A table of volume per atom and density for crystals that contain lanthanum

The volume per atom and density of 13 crystals that contain lanthanum were calculated with PBEsol+D3(BJ) in VASP, and the results are collected in the following table. The mean atomic mass in the table is not a result of the calculations but follows directly from the formula.

| crystal | mean atomic mass (u) | volume per atom (Å³) | density (g/cm³) |
|---|---|---|---|
| LaH3 (Fm-3m) | 35.48 | 10.06 | 5.9 |
| LaC2 (I4/mmm) | 54.31 | 16.05 | 5.6 |
| La2O3 (P6/mmm) | 65.16 | 21.93 | 4.9 |
| La2O3 (P-3m1) | 65.16 | 15.52 | 7.0 |
| LaRh3B2 (P6/mmm) | 78.21 | 13.00 | 10.0 |
| LaRh3C (Pm-3m) | 91.93 | 14.39 | 10.6 |
| LaBiSe2O (P4/nmm) | 104.37 | 23.41 | 7.4 |
| LaRu2 (cubic Laves) | 113.68 | 17.70 | 10.7 |
| LaIn (CsCl type) | 126.86 | 28.15 | 7.5 |
| LaSb (rock salt) | 130.34 | 32.21 | 6.7 |
| LaI (NiAs type) | 132.91 | 29.79 | 7.4 |
| LaTe (rock salt) | 133.25 | 31.35 | 7.1 |
| LaHg (CsCl type) | 169.75 | 26.76 | 10.5 |

Of all the crystals in the table, LaSb has the largest volume per atom, 32.21 Å³, and LaH3 the smallest, 10.06 Å³. If we order the crystals by volume per atom, the mean atomic mass mostly increases along the list, so a larger volume per atom tends to come with a higher mean atomic mass. One exception is LaC2 compared with LaRh3B2. Its volume per atom of 16.05 Å³ exceeds the 13.00 Å³ of LaRh3B2, while its mean atomic mass of 54.31 u is lower than the 78.21 u of LaRh3B2.